Table of mean nearest-neighbour distance and density of states near the Fermi level for crystals of space group R3m

This table holds 9 crystals of space group R3m. Its columns give the mean nearest-neighbour distance and density of states near the Fermi level. All values came from PBEsol calculations in VASP 6.6.1. These calculations did not show whether every crystal here can be made. Some exist only on paper.

\begin{tabular}{lrr}
\hline
crystal & mean nearest-neighbour distance (Å) & DOS within 0.2 eV of the Fermi level (states/eV per atom) \\
\hline
CoNiMoSi3 & 2.326 & 0.624 \\
CuSbS2 & 2.342 & 0.546 \\
Mn2CdCuSb2 & 2.629 & 0.514 \\
In2B3Sb5 & 2.389 & 0.445 \\
Ga3AgSn & 2.734 & 0.356 \\
ZnSiSb2 & 2.578 & 0.209 \\
AlCuTe2 & 2.551 & 0.099 \\
Li2Cd2PN & 2.328 & 0.056 \\
GaB4As2N3 & 1.686 & 0.053 \\
\hline
\end{tabular}

Mean nearest-neighbour distance and density of states near the Fermi level showed no clear relation in this table. The 4 crystals that contain antimony had a mean density of states near the Fermi level of 0.428 states/eV per atom. The others averaged 0.238 states/eV per atom. Of all the crystals, CoNiMoSi3 reached the highest density of states near the Fermi level: 0.624 states/eV per atom. GaB4As2N3 had the lowest density of states near the Fermi level: 0.053 states/eV per atom.